In SIESTA, with WC, the effective hole mass and band gap were calculated for 6 crystals that contain oxygen, and the table reports the results. All calculations start from structures previously relaxed with PBE. From the formula alone follows the mean atomic mass, which is therefore not a calculated quantity.

| crystal | hole mass (mₑ) | band gap (eV) | mean atomic mass (u) |
|---|---|---|---|
| Ba2VGaO6 (Pmm2) | 1.4 | 1.0 | 49.1 |
| Na2PtO3 (Fddd) | 1.9 | 1.4 | 48.2 |
| AlInCdO4 (R3m) | 2.9 | 0.8 | 45.5 |
| TaNbV2O10 (Pm) | 4.0 | 1.4 | 38.3 |
| LaY2Al3O9 (P-3m1) | 0.8 | 2.9 | 36.1 |
| CaCdC2O6 (R-3) | 2.1 | 3.3 | 27.3 |

The band gap ranges from 0.8 eV for AlInCdO4 to 3.3 eV for CaCdC2O6. The band gap and the mean atomic mass tend to move in opposite directions: crystals with a larger band gap mostly show a lower mean atomic mass. An exception is Ba2VGaO6 against AlInCdO4: Ba2VGaO6 has the larger band gap of the two (1.0 eV against 0.8 eV), yet its mean atomic mass of 49.1 u is higher than that of AlInCdO4 (45.5 u).